For 7 films that contain oxygen we calculated band gap, electron affinity and ionisation energy with PBEsol, using Quantum ESPRESSO, and collected the results in the table. Before these calculations, the structures were relaxed with r2SCAN.

```
crystal       crystal structure    film  band gap (eV)  electron affinity (eV)  ionisation energy (eV)
HfSiO4(010)                Cmmm   9.8 Å           1.16                    5.57                    6.74
NaNO2(110)                 Imm2  15.2 Å           2.34                    3.33                    5.67
TiO2(010)                  Pbcn   5.6 Å           2.75                    4.62                    7.36
SiO2(110)                C222_1   8.8 Å           2.79                    4.25                    7.04
Li2O(111)          antifluorite   7.9 Å           3.03                    0.93                    3.96
Al2O3(100)                 C2/m   5.8 Å           4.35                    2.65                    7.00
NaCNO(11-20)                R3m   5.2 Å           4.43                    1.55                    5.98
```

HfSiO4(010) tops the table in electron affinity with 5.57 eV, while Li2O(111) comes last with 0.93 eV. The band gap and the electron affinity tend to move in opposite directions: a larger band gap usually comes with a smaller electron affinity. The tendency does not hold for TiO2(010) and NaNO2(110). The band gap of TiO2(010) is larger, at 2.75 eV against 2.34 eV, but its electron affinity is larger: 4.62 eV against 3.33 eV.